We calculated the distance to the site's neighbours and density of states near the Fermi level of 6 point defects in crystals that contain ruthenium. The method was r2SCAN, and the program was the unnamed code.

```
crystal   crystal structure                                                               defect  mean distance to neighbours (Å)  DOS within 0.4 eV of the Fermi level (states/eV per atom)
TiRuO4                 Cmmm                                                                25% N                            2.028                                                      0.237
RuO2               P4_2/mnm                                            F-doped, cell of 24 atoms                            2.087                                                      0.547
LaRu3Si2             P6/mmm                                                             16.7% Ga                            2.585                                                      0.742
RuMo                WC type                                           Cr-doped, cell of 36 atoms                            2.692                                                      0.913
VRu               CsCl type                                           Nb-doped, cell of 32 atoms                            2.703                                                      1.418
NbRu3                P4/mmm  Cu-doped, −1.6% biaxial strain in the (001) plane, cell of 32 atoms                            2.713                                                      0.979
```

The distance to the site's neighbours of Cu-doped NbRu3 is the largest in this set, at 2.713 Å. At the other end, TiRuO4 with 25% N has a distance to the site's neighbours of 2.028 Å. Crystals with a higher density of states near the Fermi level tend to have a larger distance to the site's neighbours. The trend is not strict. An example against the trend is Nb-doped VRu. Its density of states near the Fermi level of 1.418 states/eV per atom exceeds the 0.979 states/eV per atom of Cu-doped NbRu3. Its distance to the site's neighbours of 2.703 Å is nonetheless smaller than that of Cu-doped NbRu3, which is 2.713 Å.